We calculated the density and volume per atom for 12 crystals of two elements using TPSS in VASP, and the results are gathered in the table. No calculation is behind the mean atomic mass. It is fixed by the composition given in the formula.

```
crystal    structure  density (g/cm³)  mean atomic mass (u)  volume per atom (Å³)
MgPb3     Cu3Au type             9.33                 161.5                  28.7
InP         P4_2/mnm             4.35                  72.9                  27.8
MnSe           I-4m2             4.52                  67.0                  24.6
AlSb       NiAs type             5.27                  74.4                  23.5
Si3Ge5          P3m1             4.17                  55.9                  22.3
KP2      cubic Laves             2.71                  33.7                  20.6
GeS        rock salt             4.34                  52.3                  20.0
Al3Ge2        P4/mbm             4.22                  45.2                  17.8
InN         wurtzite             6.69                  64.4                  16.0
TaPd3         I4/mmm            13.63                 125.1                  15.2
ScN        rock salt             4.26                  29.5                  11.5
MoN           P6_3mc             9.02                  55.0                  10.1
```

The density mostly follows the mean atomic mass. Crystals whose mean atomic mass is higher generally show a higher density. There are exceptions, InP among them. Its mean atomic mass (72.9 u) is higher than that of MoN (55.0 u), while its density (4.35 g/cm³) is lower than that of MoN (9.02 g/cm³). The volume per atom of InP is 27.8 Å³, that of MoN only 10.1 Å³. This is why InP ends up less dense although its atoms are heavier, since density is mass per atom over volume per atom. At 13.63 g/cm³, TaPd3 tops the table in density, while KP2 sits at the bottom with 2.71 g/cm³. Si3Ge5 and MoN have nearly the same mean atomic mass (55.9 u and 55.0 u), but their densities differ clearly: 4.17 g/cm³ against 9.02 g/cm³.